### Computed defect formation energy, outward shift of the neighbours and maximum gap near the Fermi level of selected point defects in crystals that contain zinc

The table below lists the defect formation energy, outward shift of the neighbours and maximum gap near the Fermi level of 12 point defects in crystals that contain zinc, as calculated with r2SCAN+D3(BJ) in the unnamed code.

```
crystal      crystal structure                                                                      defect  defect formation energy (eV)  mean outward shift of neighbours (Å)  max. gap near the Fermi level (eV)
Mg2Zn3TeSe4                R3m                           Te-on-Se antisite (site 4 of 4), cell of 40 atoms                         1.082                                  0.14                                1.24
ScZnInO4                   R3m                                                Zn vacancy, cell of 48 atoms                         6.557                                  0.30                                2.35
Zn2SiGeAs4                 I-4                                         Si-on-Ge antisite, cell of 40 atoms                        -0.208                                 -0.06                                1.12
Zn3CdHg3Te7                R3m                           Hg-on-Zn antisite (site 3 of 3), cell of 42 atoms                         0.622                                  0.15                                0.35
Zn3CdO4                   P3m1                           Zn-on-Cd antisite (site 2 of 2), cell of 48 atoms                        -1.202                                 -0.19                                0.58
Zn7CdS8                   P3m1                                   S vacancy (site 8 of 8), cell of 47 atoms                         3.801                                 -0.26                                1.67
MgZnO2                    P3m1        Zn vacancy, +2% biaxial strain in the (0001) plane, cell of 35 atoms                         6.292                                  0.23                                2.45
Zn4SeS3                   Amm2                                                Se vacancy, cell of 47 atoms                         3.658                                 -0.30                                2.55
ZnCdC2O6                   R-3                                                 C vacancy, cell of 39 atoms                        10.051                                 -0.04                                1.85
MgZnCd2S4                 P3m1                         S vacancy (next to 3 Cd and 1 Zn), cell of 31 atoms                         3.023                                 -0.26                                1.87
ZnHg2Te3                    C2  Hg-on-Zn antisite, −2% biaxial strain in the (100) plane, cell of 24 atoms                         0.533                                  0.13                                0.59
Zn2SeS                    P3m1                                                 S vacancy, cell of 35 atoms                         4.374                                 -0.26                                1.90
```

No consistent relation between the maximum gap near the Fermi level and the outward shift of the neighbours can be seen in these data. The defects are neutral, and their energies refer to atoms exchanged with the pure elements.